Computed density, formation energy and Poisson's ratio of selected crystals that contain bismuth

In the table, calculated values of the density, formation energy and Poisson's ratio are given for 9 crystals that contain bismuth. The calculations were performed with UPET 0.3.1 at the PET-OMat-S+D3(BJ) level. The mean atomic mass was determined from the formula of each crystal, not from the calculations.

```
crystal,structure,density (g/cm³),formation energy (eV/atom),Poisson's ratio,mean atomic mass (u)
Bi4TeSe5,Cm,7.7,-0.369,0.2890,135.8
InBi3Te3Se3,R3m,7.5,-0.313,0.3496,136.1
BiSbTe3,Cm,7.2,-0.176,0.2999,142.7
Bi4Sb2Te3Se4S2,P-1,7.1,-0.280,0.2806,122.8
Bi3Sb3Te3Se4S2,P1,6.8,-0.261,0.2825,117.0
BiSbSe2S,Cm,6.5,-0.352,0.2798,104.1
BiSbS2I2,Pmn2_1,6.1,-0.591,0.2854,108.1
Cs5Sr2Bi2Sb,I4mm,4.6,-0.546,0.2697,138.0
Cs5Sr2BiSb2,I4mm,4.4,-0.560,0.2723,129.2
```

The Poisson's ratio ranges from 0.2697 for Cs5Sr2Bi2Sb to 0.3496 for InBi3Te3Se3. Crystals with a higher density tend to have a higher Poisson's ratio as well.

A departure from this tendency is seen for Bi4Sb2Te3Se4S2 and BiSbS2I2. Although the density of Bi4Sb2Te3Se4S2 (7.1 g/cm³) is higher than that of BiSbS2I2 (6.1 g/cm³), its Poisson's ratio is lower, at 0.2806 against 0.2854. When the crystals are divided according to whether they contain tellurium, mean Poisson's ratios of 0.3003 (for the 5 that do) and 0.2768 (for the others) are found.